# Table of density, maximum zone-centre phonon frequency without LO shift and longitudinal speed of sound: crystals that contain niobium

Calculated values of density, maximum zone-centre phonon frequency without LO shift and longitudinal speed of sound follow for 11 crystals that contain niobium. Method: PET-OMat-S. Program: UPET 0.3.1.

| crystal | structure | density (g/cm³) | max. phonon at Γ, no LO shift (cm⁻¹) | longitudinal speed of sound (km/s) |
|---|---|---|---|---|
| K2NbVO6 | P4/mmm | 4.24 | 731.30 | 8.6 |
| Zr2Nb3N5 | I4/mmm | 7.67 | 547.39 | 7.2 |
| TiNbWC2 | R3m | 9.43 | 617.61 | 6.5 |
| NbCo2Ru | Pmm2 | 9.90 | 237.99 | 6.1 |
| TiNbS4 | P2_1/c | 3.79 | 401.94 | 5.9 |
| NbVNi4 | Pmmn | 8.52 | 314.45 | 5.9 |
| TiNb4Ru5 | P4/mmm | 9.73 | 274.53 | 5.6 |
| HfNbO4 | P-4m2 | 8.35 | 625.54 | 5.5 |
| NbV2Al | Ama2 | 6.05 | 330.94 | 5.4 |
| YNbFe4 | F-43m | 7.74 | 315.83 | 4.8 |
| TaNbSb2 | Cm | 9.96 | 232.03 | 4.6 |

TaNbSb2 has the highest density in the table, at 9.96 g/cm³, and TiNbS4 the lowest, at 3.79 g/cm³. As a rule, though with exceptions, a crystal with a higher maximum zone-centre phonon frequency without LO shift here has a lower density. Not every pair follows the tendency. TiNbWC2 has a higher maximum zone-centre phonon frequency without LO shift than NbV2Al (617.61 cm⁻¹ and 330.94 cm⁻¹), but its density is higher (9.43 g/cm³ and 6.05 g/cm³).